The bulk modulus, elastic constant C44 and formation energy below were calculated for 9 crystals of three elements with LDA, using GPAW 26.7.0. Mean atomic masses are fixed by the formulas and need no calculation.

| crystal | mean atomic mass (u) | bulk modulus (GPa) | C44 (GPa) | formation energy (eV/atom) |
|---|---|---|---|---|
| HfRhAs (half-Heusler) | 118.8 | 177.6 | 76.3 | -0.99 |
| HfPI (P3m1) | 112.1 | 35.5 | 15.1 | -0.96 |
| Cu3SbTe4 (P-43m) | 102.8 | 59.5 | 23.8 | 0.05 |
| AlGa2Sb3 (P3m1) | 88.6 | 57.5 | 28.6 | -0.14 |
| ScRhS (half-Heusler) | 60.0 | 144.8 | 47.8 | -1.17 |
| Al6SbAs5 (P3m1) | 54.9 | 71.7 | 34.0 | -0.40 |
| TiSiSe (P4/nmm) | 51.6 | 134.7 | 102.2 | -0.98 |
| AlInO3 (R3c) | 38.0 | 194.9 | 100.7 | -2.60 |
| MgTiB4 (P6/mmm) | 19.2 | 200.9 | 86.6 | -0.62 |

A higher elastic constant C44 tends to go with a higher bulk modulus. TiSiSe and HfRhAs break the pattern. The elastic constant C44 of TiSiSe is higher (102.2 GPa against 76.3 GPa), but its bulk modulus is lower (134.7 GPa against 177.6 GPa). Mean elastic constant C44: 28.8 GPa for the 3 crystals that contain antimony, 71.5 GPa for the rest.